Table of net spin moment per atom and formation energy for crystals that contain germanium

The table lists net spin moment per atom and formation energy for 8 crystals that contain germanium, calculated at the PBE level with VASP. The mean atomic mass is not a calculated result but follows from the formula.

```
crystal	structure	net moment per atom (μB)	formation energy (eV/atom)	mean atomic mass (u)
Ti2GeO4	spinel	0.2	-2.23	33
Cu4SiGeO8	I-4	0.3	-1.13	34
V6Ni16Si6Ge	Fm-3m	0.3	-0.43	51
Ca2Ni2Ge	Fdd2	0.0	-0.43	54
Mg6Ni16Ge7	Fm-3m	0.0	-0.38	55
Mn4CoNi3Ge4	Pm	1.0	-0.23	62
Fe21Ge6Pb2	Fm-3m	1.7	0.22	70
Co2Pt2SiGe	Pm	0.2	-0.36	101
```

Fe21Ge6Pb2 has the highest formation energy in the table (0.22 eV/atom), and Ti2GeO4 has the lowest formation energy (−2.23 eV/atom). As a rule, though not strictly, mean atomic masses and formation energies rise together in this table. Compare Co2Pt2SiGe with Mn4CoNi3Ge4: the mean atomic mass is 101 u against 62 u, while the formation energy is −0.36 eV/atom against −0.23 eV/atom, so the formation energy of Co2Pt2SiGe is lower despite its higher mean atomic mass.